Mean nearest-neighbour distance, surface energy, work function and density of states near the Fermi level across films that contain platinum

Each row is one of 6 films that contain platinum, with its calculated mean nearest-neighbour distance, surface energy, work function and density of states near the Fermi level. The method was LDA, and the program was Quantum ESPRESSO 7.5.

```
crystal         crystal structure    film  mean nearest-neighbour distance (Å)  surface energy (J/m²)  work function (eV)  DOS within 0.2 eV of the Fermi level (states/eV per atom)
Pt2SiGe(100)               Pmn2_1   7.2 Å                                2.387                   1.66                5.08                                                       0.40
Ni6Pt(100)                   C2/m  14.9 Å                                2.405                   2.98                5.09                                                       1.66
PtIrGe2(100)               Pmn2_1   9.1 Å                                2.429                   1.94                5.08                                                       0.50
Pd2Pt4Ge3(010)               Amm2  17.4 Å                                2.465                   1.75                5.32                                                       0.27
CuPt(10-11)                  R-3m   6.9 Å                                2.480                   2.24                5.64                                                       0.86
ZnPt3(111)             Cu3Au type   8.9 Å                                2.683                   1.88                5.54                                                       0.89
```

Averaged over the 3 crystals that contain germanium, the work function is 5.16 eV. Over all other crystals it is 5.42 eV. Crystals with a larger work function tend to have a larger mean nearest-neighbour distance. Ni6Pt(100) breaks the tendency. With 5.09 eV, its work function is larger than the 5.08 eV of PtIrGe2(100). Its mean nearest-neighbour distance of 2.405 Å is smaller than the 2.429 Å of PtIrGe2(100).